Results for crystals that contain titanium: band gaps

We calculated band gaps for 6 crystals that contain titanium with r2SCAN+D4 in the unnamed plane-wave code, and the results are collected in the table below. The mean atomic mass in the table is not a calculated result. It follows directly from the formula.

```
crystal	structure	mean atomic mass (u)	band gap (eV)
TiO2	Pbca	27	2.74
TiO2	C2/m	27	3.22
TiO2	I4_1/amd	27	2.53
TiAl3	I4/mmm	32	0.00
TiGe2	Fddd	64	0.00
TiBr3	P-1	72	0.53
```

In most cases a higher mean atomic mass goes along with a smaller band gap. Compare TiBr3 with TiAl3: TiBr3 has the higher mean atomic mass, 72 u against 32 u, and still its band gap is larger, 0.53 eV against 0.00 eV. For band gap, the mean is 2.83 eV across the 3 crystals that contain oxygen and 0.18 eV across the others.